Below you will find 10 films that contain antimony with their mean nearest-neighbour distance and surface energy, all of them computed with PET-OMat-S in UPET.

| crystal | crystal structure | film | mean nearest-neighbour distance (Å) | surface energy (J/m²) |
|---|---|---|---|---|
| Ga2InSb2As(11-20) | P3m1 | 4.3 Å | 2.584 | 0.30 |
| Li2AgSb(100) | Cmcm | 12.1 Å | 2.762 | 0.36 |
| In2SbAs(11-20) | R3m | 8.9 Å | 2.738 | 0.36 |
| Ga2InSb3(11-20) | P3m1 | 8.8 Å | 2.714 | 0.38 |
| Ga3Sb2As(11-20) | P3m1 | 8.6 Å | 2.577 | 0.43 |
| GaAlSb2(11-20) | R3m | 11.0 Å | 2.681 | 0.50 |
| Al2InSb3(010) | Imm2 | 13.3 Å | 2.713 | 0.52 |
| Ni3Sn2Sb2(001) | C2/m | 15.4 Å | 2.583 | 0.68 |
| Al3SbAs2(010) | Imm2 | 6.2 Å | 2.510 | 0.72 |
| Ni3Sb(100) | Pmmn | 6.3 Å | 2.563 | 1.18 |

As a rule, a higher surface energy goes with a smaller mean nearest-neighbour distance in this table, with some exceptions. Ga2InSb3(11-20) and Ga2InSb2As(11-20) go against this. The surface energy of Ga2InSb3(11-20) is higher (0.38 J/m² against 0.30 J/m²), but its mean nearest-neighbour distance is larger than that of Ga2InSb2As(11-20) (2.714 Å against 2.584 Å). The mean nearest-neighbour distance ranges from 2.510 Å for Al3SbAs2(010) to 2.762 Å for Li2AgSb(100).